Using the unnamed code, the gap between filled and empty levels and maximum atomic spin moment of the 6 point defects in crystals that contain aluminium collected in this table were computed with PBE0. Structural relaxation had been carried out separately with PBE, prior to the calculations reported here.

```
crystal      crystal structure                                          defect  gap between filled and empty levels (eV)  max. spin moment of an atom (μB)
TaAlN2O                     Cc                      Ti-doped, cell of 30 atoms                                       2.2                             0.589
AlGaIn2N4                 P3m1      In vacancy (site 1 of 2), cell of 31 atoms                                       1.8                             0.668
Al3InO6                     R3                    In vacancy, cell of 39 atoms                                       1.6                             0.636
GaAlN2                    P3m1  25% Mn, +2% biaxial strain in the (0001) plane                                       0.0                             3.481
AlN                zinc blende                      Si-doped, cell of 54 atoms                                       0.0                             0.203
Al2Ga3In3N8                 Cm                      Hg-doped, cell of 32 atoms                                       0.0                             0.241
```

No clear relation between the gap between filled and empty levels and the maximum atomic spin moment is apparent in this table.